For 8 films with (001) faces we calculated density of states near the Fermi level and maximum atomic spin moment with PBEsol, using VASP, and collected the results in the table.

| crystal | crystal structure | film | DOS within 0.2 eV of the Fermi level (states/eV per atom) | max. spin moment of an atom (μB) |
|---|---|---|---|---|
| MnAlGe(001) | – | 12 Å, Al at the surface | 0.519 | 2.033 |
| FeGe(001) | P2_13 | 4.6 Å | 0.895 | 2.170 |
| CoRu(001) | – | 12 Å, Ru at the surface | 1.447 | 1.256 |
| MnAs(001) | Pnma | 8.9 Å | 0.733 | 2.810 |
| CoRh(001) | – | 8 Å, Co at the surface | 1.472 | 1.882 |
| YCrO4(001) | I4_1/a | 11.1 Å | 0.427 | 1.109 |
| FeCo2(001) | – | 8 Å, Fe at the surface | 1.034 | 2.686 |
| Ti4CuSi3(001) | – | 10 Å, Cu at the surface | 0.886 | 0.628 |

Sorting the crystals by density of states near the Fermi level leaves the maximum atomic spin moments without a clear trend.